# Table of work function and density of states near the Fermi level for films that contain nitrogen

This entry records work function and density of states near the Fermi level of 8 films that contain nitrogen. The values were calculated with r2SCAN, using VASP. The crystal structures had been relaxed with PBEsol beforehand.

\begin{tabular}{lrrrr}
\hline
crystal & crystal structure & film & work function (eV) & DOS within 0.2 eV of the Fermi level (states/eV per atom) \\
\hline
Zr3N2(0001) & R-3c & 5.2 Å & 4.561 & 0.95 \\
Zr2VCN2(010) & Imm2 & 4.5 Å & 2.527 & 0.55 \\
Ti4CN3(010) & C2/m & 7.5 Å & 3.245 & 0.39 \\
TiNbN2(11-20) & P-6m2 & 5.8 Å & 4.053 & 0.56 \\
TiTa2N3(001) & I4/mmm & 19.5 Å & 2.790 & 0.42 \\
Ti2NbN3(001) & Immm & 18.2 Å & 3.318 & 0.41 \\
Zr3CN2(001) & I4/mmm & 6.9 Å & 2.168 & 0.24 \\
MoN(11-20) & WC type & 8.5 Å & 4.344 & 0.55 \\
\hline
\end{tabular}

The highest density of states near the Fermi level was found for Zr3N2(0001), at 0.95 states/eV per atom. The lowest density of states near the Fermi level was that of Zr3CN2(001), at 0.24 states/eV per atom. In most pairs of crystals, the one with the larger work function also had the higher density of states near the Fermi level.

Ti2NbN3(001) and Zr2VCN2(010) did not fit the tendency. Ti2NbN3(001) had the larger work function, 3.318 eV against 2.527 eV, and still the lower density of states near the Fermi level, 0.41 states/eV per atom against 0.55 states/eV per atom. Of the crystals listed, 3 contain carbon. Their mean density of states near the Fermi level was 0.39 states/eV per atom, that of the others 0.58 states/eV per atom.